We calculated the mean nearest-neighbour distance, surface energy and work function of 15 films with (11-20) faces. The method was PBEsol, and the program was VASP. The results are in the table.

```
crystal	crystal structure	film	mean nearest-neighbour distance (Å)	surface energy (J/m²)	work function (eV)
AsP(11-20)	R3m	21.8 Å	2.3700	0.8	4.853
ZrHfSe4(11-20)	R-3m	7.4 Å	2.6225	0.4	4.846
MgCdSe2(11-20)	R-3m	5.9 Å	2.6962	0.8	4.605
MnNiTe2(11-20)	R-3m	7.6 Å	2.5694	0.7	4.576
ZnSnN2(11-20)	P-6m2	7.3 Å	2.0471	1.0	4.501
MnSb(11-20)	NiAs type	4.0 Å	2.5956	0.9	4.460
HfSe(11-20)	WC type	3.5 Å	2.7032	1.4	4.239
ZnInNiBi(11-20)	P3m1	4.3 Å	2.5100	0.8	4.198
Lu2BiP(11-20)	R-3m	6.0 Å	2.7936	1.3	4.069
TiTaC2(11-20)	R-3m	7.7 Å	2.1115	3.8	4.000
NbVCN(11-20)	P3m1	8.7 Å	2.0196	2.9	3.962
ZrMoN2(11-20)	P-6m2	8.8 Å	2.1073	2.3	3.840
CaIn2(11-20)	P6_3/mmc	7.3 Å	3.0805	0.8	3.805
HfTaC2(11-20)	R-3m	8.0 Å	2.1614	3.7	3.764
ScTaC2(11-20)	R-3m	6.3 Å	2.0931	3.3	3.534
```

A larger work function generally went with a lower surface energy. This was a tendency, not a strict rule. HfSe(11-20) went against this. Its work function was larger than that of CaIn2(11-20) (4.239 eV against 3.805 eV). Yet its surface energy was higher: 1.4 J/m² against 0.8 J/m².